This entry covers 14 crystals of space group Cm that contain nitrogen. Their mean nearest-neighbour distance, effective electron mass and minimum direct gap were calculated with PBEsol, using VASP 6.6.1.

\begin{tabular}{lrrr}
\hline
crystal & mean nearest-neighbour distance (Å) & electron mass (mₑ) & minimum direct gap (eV) \\
\hline
B6PN5 & 1.597 & 0.432 & 1.922 \\
YAl4GaN6 & 1.919 & 0.267 & 2.938 \\
Al2GaIn5N8 & 1.999 & 0.091 & 0.525 \\
Zr2SiGe3N8 & 1.934 & 0.175 & 1.093 \\
ScAl3N4 & 1.912 & 0.313 & 3.741 \\
YAlGaN3 & 1.969 & 0.624 & 2.408 \\
TaNb3N4 & 2.204 & 0.461 & 0.625 \\
Y2Sc2Al3N7 & 2.032 & 0.398 & 1.399 \\
Sc2GaN3 & 2.020 & 0.619 & 1.801 \\
Ga3AlN4 & 1.919 & 0.207 & 2.393 \\
Zr2HfSi2GeN8 & 1.843 & 0.432 & 0.874 \\
Sc3Ga2InN6 & 2.162 & 0.459 & 1.389 \\
YGaN2 & 2.034 & 0.233 & 1.366 \\
MgSiGeSnN4 & 1.848 & 0.578 & 1.575 \\
\hline
\end{tabular}

Knowing the minimum direct gap of a crystal in this table says little about its effective electron mass. A similar minimum direct gap does not mean a similar effective electron mass. YAlGaN3 has 2.408 eV and 0.624 mₑ, while Ga3AlN4 has 2.393 eV and 0.207 mₑ. The effective electron mass is largest for YAlGaN3, with 0.624 mₑ. It is smallest for Al2GaIn5N8, with 0.091 mₑ.